The table lists shear modulus, elastic constant C12 and density for 14 crystals of space group R-3m, all calculated at the SevenNet-0 level with SevenNet.

```
crystal     shear modulus (GPa)  C12 (GPa)  density (g/cm³)
Sc3AlN4                   106.7        163             4.25
CuScO2                     42.9         73             4.47
Zn2Al3GaO8                 82.8        124             4.85
Mg4Zn3O7                   69.5        102             4.87
Zr3Si3N8                   72.5        181             5.02
MgGeN2                     94.1        136             5.26
ScHgF4                     11.4         78             6.04
MgPbSe2                    26.8         40             6.38
Cu3AgO2                    11.3         54             6.52
Eu2SeO                     21.1         64             7.42
HfAlC2                    110.3        158             8.58
Fe2NiCu                    62.8        111             8.64
Pd3GePb2                   13.3         68            11.33
Hf6TaC7                   145.8        153            12.82
```

The density ranges from 4.25 g/cm³ for Sc3AlN4 to 12.82 g/cm³ for Hf6TaC7. For these entries, density and elastic constant C12 appear unrelated. Splitting the table, the 3 crystals that contain nitrogen give a mean density of 4.84 g/cm³, and the remaining ones 7.45 g/cm³.